## Lattice parameter a, lattice parameter b and maximum atomic spin moment for crystals of space group F222

Listed: 15 crystals of space group F222, with their lattice parameter a, lattice parameter b and maximum atomic spin moment from PBE+U calculations in VASP.

```
crystal       a (Å)  b (Å)  max. spin moment of an atom (μB)
Li4Mn3In3O12   5.81   9.95                               3.7
Na4Cr3Fe3O12   5.98   9.06                               4.2
Li4Sc3Mn3O12   5.74   9.49                               3.7
Cs3Ni2O4       6.38  12.16                               1.8
Mn3Cr3Ag4O12   6.07   9.70                               4.4
Li4V3Zn3O12    5.50  10.11                               1.0
Li4V3Co3O12    5.62   8.89                               2.6
Mn5CdO8        8.30   8.39                               4.6
Li4V3Mn3O12    5.83   8.91                               4.2
Li4Cr3Ni3O12   5.64   8.82                               2.7
RbK2Co2O4      5.96  11.44                               2.8
MgMn4CoO8      8.17   8.24                               3.9
Na4Mn3Cr3O12   5.96   8.98                               3.7
Li4Mn3Cr3O12   5.67   8.89                               3.6
V3Mn3Tl4O12    6.51   9.85                               4.6
```

Of the crystals, 9 contain manganese. Their mean maximum atomic spin moment is 4.0 μB, against 2.5 μB for the others. Crystals with a larger maximum atomic spin moment mostly have a larger lattice parameter a as well. Counterexample: Li4Mn3In3O12 and Cs3Ni2O4. Maximum atomic spin moment: 3.7 μB and 1.8 μB. Lattice parameter a: 5.81 Å and 6.38 Å. So Li4Mn3In3O12 has the larger maximum atomic spin moment and yet the smaller lattice parameter a.